The table below lists the mean nearest-neighbour distance and density of states near the Fermi level of 18 films that contain cobalt, calculated with PBEsol in Quantum ESPRESSO 7.5.

| crystal | crystal structure | film | mean nearest-neighbour distance (Å) | DOS within 0.2 eV of the Fermi level (states/eV per atom) |
|---|---|---|---|---|
| CoNiSiGe(010) | Pmc2_1 | 17.4 Å | 2.2643 | 0.356 |
| LaAl4Co(001) | Pmma | 20.8 Å | 2.5379 | 0.345 |
| TiCoSi4(010) | Amm2 | 5.2 Å | 2.3816 | 0.500 |
| AlCoNiRu(110) | F-43m | 4.1 Å | 2.4345 | 1.276 |
| Ti3Co2NiSi3(110) | Amm2 | 3.5 Å | 2.3236 | 0.756 |
| Co2P(001) | Pnma | 13.1 Å | 2.1664 | 1.188 |
| BaCoNiAs2(100) | I-4m2 | 5.9 Å | 2.4468 | 0.595 |
| AlCo3(111) | Cu3Au type | 4.1 Å | 2.3943 | 1.121 |
| TaCo3(111) | Cu3Au type | 6.2 Å | 2.4870 | 1.688 |
| LiCoAs(001) | P4/nmm | 18.2 Å | 2.4365 | 0.752 |
| Co2W2BP(010) | Pmn2_1 | 5.8 Å | 2.1958 | 1.046 |
| CoNiPt2(110) | Pmmm | 6.4 Å | 2.5696 | 1.279 |
| Al2CoCu(100) | Pmn2_1 | 8.2 Å | 2.4125 | 0.376 |
| CoNi2(0001) | P-3m1 | 12.0 Å | 2.4265 | 1.265 |
| MnGaCo2(110) | Heusler | 4.0 Å | 2.4058 | 1.232 |
| TiCoSi(010) | Pnma | 7.3 Å | 2.3111 | 0.938 |
| HfCoW(110) | Fmmm | 6.4 Å | 2.5106 | 1.078 |
| CoNiGe2(010) | Pmc2_1 | 17.6 Å | 2.3038 | 0.369 |

The mean nearest-neighbour distance ranges from 2.1664 Å for Co2P(001) to 2.5696 Å for CoNiPt2(110). For this set of crystals, the mean nearest-neighbour distance neither rises nor falls consistently with the density of states near the Fermi level.